## Table of volume per atom, formation energy and density of states near the Fermi level for crystals that contain lanthanum

In this exercise we work with 11 crystals that contain lanthanum, whose volume per atom, formation energy and density of states near the Fermi level were computed at the PBE level in VASP. Only the mean atomic mass was obtained without calculation, simply from the formula.

\begin{tabular}{lrrrr}
\hline
crystal & volume per atom (Å³) & mean atomic mass (u) & formation energy (eV/atom) & DOS within 0.2 eV of the Fermi level (states/eV per atom) \\
\hline
LaCu2Si2 (I4/mmm) & 17.24 & 64.4 & -0.5927 & 0.287 \\
BaLaMn2Sb4 (I4mm) & 28.25 & 109.1 & -0.6028 & 0.561 \\
La2ZnRh (P4/mmm) & 24.94 & 111.5 & -0.4778 & 0.890 \\
Li2LaSn (Heusler) & 21.71 & 67.9 & -0.4953 & 0.363 \\
La2InNiSb4 (P-4m2) & 26.46 & 117.3 & -0.6354 & 0.301 \\
LaAl2Ga2 (P-3m1) & 23.18 & 66.5 & -0.3382 & 0.504 \\
LiLaMgP2 (Pmmm) & 19.26 & 46.4 & -0.8939 & 0.311 \\
LaIn3 (Cu3Au type) & 27.55 & 120.8 & -0.4937 & 0.526 \\
LaNdCrGa6 (F-43m) & 20.17 & 83.7 & -0.4902 & 0.967 \\
La2WMoN6 (Pmm2) & 13.91 & 64.2 & -0.9639 & 0.084 \\
KLaBi (I4/mmm) & 42.03 & 129.0 & -0.5490 & 0.637 \\
\hline
\end{tabular}

Of all entries, LaNdCrGa6 shows the highest density of states near the Fermi level (0.967 states/eV per atom), while La2WMoN6 shows the lowest (0.084 states/eV per atom). Formation energy and density of states near the Fermi level tend to move together here, a higher formation energy mostly coming with a higher density of states near the Fermi level. Against the tendency, Li2LaSn combines a higher formation energy than BaLaMn2Sb4 (-0.4953 eV/atom against -0.6028 eV/atom) with a density of states near the Fermi level that is lower (0.363 states/eV per atom against 0.561 states/eV per atom). Another exception appears with LaAl2Ga2 and KLaBi: LaAl2Ga2 has the higher formation energy (-0.3382 eV/atom against -0.5490 eV/atom), yet its density of states near the Fermi level is lower than that of KLaBi (0.504 states/eV per atom against 0.637 states/eV per atom). Both LaIn3 and LaNdCrGa6 have close values of formation energy (-0.4937 eV/atom and -0.4902 eV/atom), yet LaIn3 has a density of states near the Fermi level of 0.526 states/eV per atom and LaNdCrGa6 one of 0.967 states/eV per atom.